This table brings together 6 crystals of space group P4/mmm that contain nitrogen and reports their lattice parameter c, density of states near the Fermi level, volume per atom and Fermi velocity, which we compute with AM05 in Quantum ESPRESSO.

\begin{tabular}{lrrrr}
\hline
crystal & c (Å) & DOS within 0.2 eV of the Fermi level (states/eV per atom) & volume per atom (Å³) & mean Fermi velocity (×10⁵ m/s) \\
\hline
ZrSiCN & 4.706 & 0.17 & 10.965 & 10.76 \\
TiTaN2 & 4.282 & 0.44 & 9.916 & 8.18 \\
ZrHfCN & 4.580 & 0.23 & 12.014 & 8.62 \\
ZrNbCN & 4.531 & 0.36 & 11.407 & 7.91 \\
ZrMoCN & 4.531 & 0.46 & 10.989 & 6.04 \\
HfTiN2 & 4.364 & 0.39 & 10.458 & 7.72 \\
\hline
\end{tabular}

ZrSiCN has the largest lattice parameter c in the table, 4.706 Å, and TiTaN2 the smallest, 4.282 Å. As a rule, the crystals with the larger lattice parameter c show the lower density of states near the Fermi level. Compare ZrMoCN with HfTiN2: the lattice parameter c of ZrMoCN, 4.531 Å, exceeds that of HfTiN2, 4.364 Å, yet the density of states near the Fermi level of ZrMoCN, 0.46 states/eV per atom, is higher than the 0.39 states/eV per atom of HfTiN2.